Young's modulus and formation energy of crystals of three elements: Calculated Values

The table lists the Young's modulus and formation energy of 11 crystals of three elements, calculated with MACE-MPA-0 in MACE.

| crystal | structure | Young's modulus (GPa) | formation energy (eV/atom) |
|---|---|---|---|
| CsAu3Se2 | P-3m1 | 8 | −0.489 |
| Mg2PCl | R3m | 24 | −0.884 |
| BaTiS3 | R3m | 50 | −1.626 |
| AlGa7Pt4 | P-43m | 51 | −0.639 |
| Ga6AsP5 | Cm | 91 | −0.278 |
| Cu4SiP10 | R3m | 92 | −0.098 |
| NiAg2Ru | R3m | 128 | 0.276 |
| Zr2SeC | P6_3/mmc | 222 | −1.201 |
| ZrSiS | P4/nmm | 263 | −1.219 |
| NbSi6C7 | R3m | 319 | −0.185 |
| FeCoB | Pbcm | 363 | −0.297 |

- Of all entries, NiAg2Ru reaches the highest formation energy (0.276 eV/atom) and BaTiS3 the lowest (−1.626 eV/atom).
- The Young's modulus and the formation energy vary here without an evident connection.
- BaTiS3 and AlGa7Pt4 match closely in Young's modulus (50 GPa, 51 GPa) yet not in formation energy (−1.626 eV/atom, −0.639 eV/atom).